### Films with (110) faces that contain oxygen: electron affinity, ionisation energy, band gap and surface energy

What follows is a table of electron affinity, ionisation energy, band gap and surface energy for 9 films with (110) faces that contain oxygen, computed with PBEsol in Quantum ESPRESSO.

| crystal | crystal structure | film | electron affinity (eV) | ionisation energy (eV) | band gap (eV) | surface energy (J/m²) |
|---|---|---|---|---|---|---|
| TaCrO4(110) | I4_1md | 4.7 Å | 5.028 | 5.8 | 0.7 | 1.277 |
| SnO2(110) | rutile | 13.5 Å | 6.698 | 7.5 | 0.8 | 1.141 |
| LiInO2(110) | I4_1/amd | 7.7 Å | 3.784 | 5.2 | 1.5 | 1.520 |
| Ba2YTaO6(110) | Fm-3m | 8.9 Å | 3.001 | 5.3 | 2.3 | 1.390 |
| AlGaO3(110) | C2/m | 8.7 Å | 4.111 | 6.8 | 2.7 | 1.655 |
| Al2O3(110) | C2/m | 11.3 Å | 2.810 | 5.5 | 2.7 | 2.361 |
| BiVO4(110) | I4_1/amd | 5.2 Å | 4.520 | 7.8 | 3.2 | 0.476 |
| GeO2(110) | C222_1 | 4.4 Å | 4.818 | 8.3 | 3.5 | 0.369 |
| SiGeO4(110) | C222_1 | 5.0 Å | 4.143 | 8.5 | 4.3 | 0.587 |

Al2O3(110) has the highest surface energy here (2.361 J/m²), and GeO2(110) the lowest (0.369 J/m²). In general, a higher ionisation energy goes with a lower surface energy in this table. Against the tendency, AlGaO3(110) and Ba2YTaO6(110) stand the other way round in surface energy: AlGaO3(110) has the higher ionisation energy (6.8 eV vs. 5.3 eV), but a surface energy of 1.655 J/m², which is higher than 1.390 J/m². There is also a mismatch between Al2O3(110) and LiInO2(110). With 5.5 eV, Al2O3(110) has a higher ionisation energy than LiInO2(110) at 5.2 eV, and still the surface energy of Al2O3(110), 2.361 J/m², is higher than the 1.520 J/m² found for LiInO2(110).